The table below lists the lattice parameter a and density of 7 crystals with the rock-salt structure that contain boron, as calculated with PET-OMAD-S in UPET. The mean atomic mass in the table is not a result of the calculations. It follows directly from the chemical formula.

```
crystal  mean atomic mass (u)   a (Å)  density (g/cm³)
BN                      12.41  3.4826             3.90
VB                      30.88  4.2501             5.34
BP                      20.89  4.2815             3.54
BAs                     42.87  4.5724             5.96
TiB                     29.34  4.4896             4.31
ZrB                     51.02  4.8651             5.89
HfB                     94.65  4.7939            11.41
```

A larger lattice parameter a is generally accompanied by a higher mean atomic mass in this table. One exception is BP. Its lattice parameter a of 4.2815 Å exceeds the 4.2501 Å of VB, while its mean atomic mass, at 20.89 u, is lower than that of VB, at 30.88 u. The largest lattice parameter a in the table belongs to ZrB (4.8651 Å), the smallest to BN (3.4826 Å). Consider the series TiB 4.4896 Å, ZrB 4.8651 Å, HfB 4.7939 Å. Only one element is exchanged, moving down a group, yet the lattice parameter a does not change in one direction.